# Table of calculated ionisation energy, band gap and electron affinity for films that contain aluminium

The following table contains 10 films that contain aluminium. For each, the ionisation energy, band gap and electron affinity were computed with HSEsol in VASP 6.6.1. The geometries were taken from an earlier relaxation carried out with PBE.

```
crystal,crystal structure,film,ionisation energy (eV),band gap (eV),electron affinity (eV)
AlB2N3(100),Imm2,5.5 Å,6.711,3.941,2.8
Al2O3(100),C2/m,5.8 Å,8.322,5.876,2.4
Al2S3(10-11),R-3c,5.0 Å,6.964,2.963,4.0
AlP(110),zinc blende,9.7 Å,6.233,1.666,4.6
Al2SbAs(11-20),P3m1,6.3 Å,5.581,1.176,4.4
AlGa2As3(100),I-4m2,8.1 Å,5.597,1.754,3.8
AlGa2Sb2As(11-20),P3m1,8.6 Å,5.265,1.407,3.9
Al2CS(11-20),R3m,13.8 Å,5.279,1.583,3.7
Sc2AlInN4(11-20),P3m1,3.5 Å,5.197,2.778,2.4
Al2InP3(11-20),P3m1,4.0 Å,6.352,2.855,3.5
```

Crystals with a higher ionisation energy tend to have a larger band gap as well, although the relation is not strict. The tendency does not hold for Al2SbAs(11-20) and Sc2AlInN4(11-20): with 5.581 eV the ionisation energy of Al2SbAs(11-20) is higher than the 5.197 eV of Sc2AlInN4(11-20), while the band gap of Al2SbAs(11-20), 1.176 eV, is smaller than that of Sc2AlInN4(11-20), 2.778 eV.

The 3 crystals that contain arsenic have a mean ionisation energy of 5.481 eV, compared with 6.437 eV for the remaining ones. At the two ends of the range in ionisation energy are Sc2AlInN4(11-20), with 5.197 eV, and Al2O3(100), with 8.322 eV.